Computed band gap, formation energy and mean nearest-neighbour distance of crystals that contain zinc

The table lists 11 crystals that contain zinc. For each one it gives the band gap, formation energy and mean nearest-neighbour distance. All values were calculated with PBEsol+D3(BJ) in GPAW.

| crystal | structure | band gap (eV) | formation energy (eV/atom) | mean nearest-neighbour distance (Å) |
|---|---|---|---|---|
| ZnCdHgTe3 | P3m1 | 0.244 | -0.206 | 2.6828 |
| CaZn5 | P6/mmm | 0.000 | -0.235 | 2.6150 |
| LiZn | Fd-3m | 0.000 | -0.215 | 2.5722 |
| ZnCd3TeSe3 | P3m1 | 0.580 | -0.441 | 2.5568 |
| Zn3BeTe4 | P3m1 | 1.663 | -0.292 | 2.5206 |
| ZnSnAs2 | R3m | 0.000 | -0.069 | 2.4665 |
| Zn3BeSe4 | P3m1 | 1.801 | -0.612 | 2.3362 |
| ZnGeAsP | P3m1 | 0.000 | -0.069 | 2.3313 |
| ZnSiAsP | P3m1 | 0.000 | -0.110 | 2.2680 |
| Zn3BeS4 | P3m1 | 2.675 | -0.917 | 2.2177 |
| MgZnF4 | Cmmm | 4.821 | -2.903 | 1.9910 |

The series Zn3BeS4 2.675 eV, Zn3BeSe4 1.801 eV, Zn3BeTe4 1.663 eV swaps one element for the next one down its group. The band gap decreases at each step. The band gap and the formation energy tend to move in opposite directions. Where the band gap is larger, the formation energy is usually lower.

The tendency does not hold for ZnCdHgTe3 and CaZn5. With 0.244 eV against 0.000 eV, ZnCdHgTe3 has the larger band gap, but with -0.206 eV/atom against -0.235 eV/atom, its formation energy is higher. Split the table in two. The 3 crystals that contain arsenic average 0.000 eV in band gap, the rest 1.473 eV. The band gaps here come from PBEsol+D3(BJ). Such values are usually smaller than measured ones.